### Crystals of space group R3m that contain tellurium: calculated minimum direct gaps

Using VASP 6.6.1 with r2SCAN, we calculated the minimum direct gaps of 13 crystals of space group R3m that contain tellurium, and the results are collected in the table. Relaxation of the structures had been done with PBEsol ahead of these runs. Unlike the other columns, the mean atomic mass comes directly from the formula, not from calculation.

| crystal | minimum direct gap (eV) | mean atomic mass (u) |
|---|---|---|
| Cd4Te2SeS | 0.54 | 101.98 |
| SnPb4Te4Se | 0.69 | 153.69 |
| HgZnTe2 | 0.46 | 130.29 |
| Zn4CdTe5 | 1.53 | 101.19 |
| Zn4PbTe4Se | 1.11 | 105.81 |
| LiScTe2 | 2.11 | 76.77 |
| Zn2Be3Cd2Te7 | 1.87 | 91.13 |
| CdSnTeSe | 1.05 | 109.42 |
| Cd2TeS | 0.49 | 96.12 |
| MgCd3Te2S2 | 0.56 | 85.11 |
| Zn5TeS4 | 0.68 | 58.27 |
| Al2TeC | 0.74 | 48.39 |
| Zn4CdTe2Se3 | 0.48 | 86.60 |

Among all entries, LiScTe2 shows the largest minimum direct gap (2.11 eV) and HgZnTe2 the smallest (0.46 eV). Here, mean atomic mass and minimum direct gap show no consistent connection. Crystals that contain sulfur, 4 in all, reach a mean minimum direct gap of 0.57 eV. The remaining ones come to 1.12 eV. Close in mean atomic mass, at 101.98 u and 101.19 u, the crystals Cd4Te2SeS and Zn4CdTe5 still differ markedly in minimum direct gap, with 0.54 eV and 1.53 eV.